In this example, 10 crystals that contain magnesium are compared. Their phonon-limited hole mobility at 300 K and Young's modulus were calculated with r2SCAN, using VASP. For the mobility, the bands were fitted to HSE06 in VASP, and the electron–phonon couplings come from a GGA in Quantum ESPRESSO.

```
crystal               hole mobility at 300 K (cm²/(V s))  Young's modulus (GPa)
MgTe (wurtzite)                                       28                   35.9
MgTe (zinc blende)                                    31                   36.8
Mg2TeSe (P-4m2)                                       43                   41.9
MgCdSe2 (R3m)                                         37                   44.5
MgCdSeS (Pmm2)                                        31                   47.7
MgTe (NiAs type)                                      48                   62.7
MgTe (rock salt)                                      33                   83.8
MgSnPbS3 (P3m1)                                      214                   84.5
SrMg2P2 (P-3m1)                                       50                  108.0
Mg2Si (antifluorite)                                 165                  120.4
```

For MgSnPbS3, the phonon-limited hole mobility at 300 K is highest in the table, at 214 cm²/(V s). For MgTe (wurtzite), it is lowest, at 28 cm²/(V s). In general, the Young's modulus tends to be higher where the phonon-limited hole mobility at 300 K is higher. This is a tendency, not a strict rule. An exception to this tendency is formed by Mg2TeSe and MgCdSeS. The phonon-limited hole mobility at 300 K of Mg2TeSe is higher (43 cm²/(V s) against 31 cm²/(V s)), yet its Young's modulus (41.9 GPa) is lower than that of MgCdSeS (47.7 GPa). A mean phonon-limited hole mobility at 300 K of 37 cm²/(V s) is found for the 5 crystals that contain tellurium, and one of 99 cm²/(V s) for all the others.